This entry collects calculated values of the effective electron mass, band gap and density for 8 crystals that contain hydrogen. All calculations were carried out in GPAW at the r2SCAN level.

| crystal | structure | electron mass (mₑ) | band gap (eV) | density (g/cm³) |
|---|---|---|---|---|
| Zn2PHO5 | P-1 | 0.421 | 4.015 | 4.1 |
| NaLiPtH4 | I-4m2 | 0.552 | 2.556 | 4.8 |
| MgB2H8 | P4_2nm | 0.601 | 5.841 | 1.0 |
| NaCuH2S2 | Pccm | 0.412 | 2.034 | 2.6 |
| Li2PtH4 | I4/mmm | 0.370 | 2.256 | 5.3 |
| IrHS2 | R3m | 0.487 | 1.627 | 6.5 |
| CsHF2 | I4/mcm | 0.513 | 7.317 | 3.9 |
| RbTlH2 | P4/mmm | 0.234 | 0.676 | 5.9 |

Taken as a whole, the data suggest that a larger band gap is usually accompanied by a lower density. An exception is Zn2PHO5 compared with NaCuH2S2: its band gap is larger, 4.015 eV against 2.034 eV, yet its density, 4.1 g/cm³, is higher than the 2.6 g/cm³ of NaCuH2S2. Of all entries, the density is highest for IrHS2 and lowest for MgB2H8, the values being 6.5 g/cm³ and 1.0 g/cm³ respectively. Whether each of these crystals can actually be synthesized is not shown by such calculations. Some are known only as hypothetical structures.